Table of minimum direct gaps for crystals that contain nitrogen

Calculations with PBE+D3(BJ) in CP2K gave the minimum direct gaps shown here for 9 crystals that contain nitrogen. All structures had been relaxed with PBE before these calculations. Unlike the other quantities, the mean atomic mass requires no calculation beyond the formula. Whether each of these crystals can be synthesized is not established by these calculations, and some are known only as hypothetical structures.

| crystal | structure | mean atomic mass (u) | minimum direct gap (eV) |
|---|---|---|---|
| Cs2Zn3SN2 | P6/mmm | 65.25 | 0.262 |
| GaInN2 | Pmn2_1 | 53.14 | 0.321 |
| ZnGeN2 | Pna2_1 | 41.51 | 1.736 |
| Si3Ge3N8 | Imm2 | 29.59 | 2.053 |
| Ga3AlN4 | Pm | 36.52 | 2.225 |
| KSbN2O8 | R-3 | 26.41 | 2.264 |
| Mg4SiGe2SnN8 | P1 | 31.33 | 2.590 |
| GaAl3N4 | Pm | 25.84 | 3.440 |
| Si5GeN8 | I-4 | 23.22 | 3.728 |

Where the minimum direct gap is larger, the mean atomic mass is mostly lower. An exception is Ga3AlN4: its minimum direct gap is larger than that of Si3Ge3N8 (2.225 eV against 2.053 eV), but its mean atomic mass is higher (36.52 u against 29.59 u). For the 3 entries that contain silicon, the mean minimum direct gap is 2.790 eV, compared with 1.708 eV for all other entries. Of all entries, Si5GeN8 has the largest minimum direct gap, 3.728 eV, and Cs2Zn3SN2 the smallest minimum direct gap, 0.262 eV.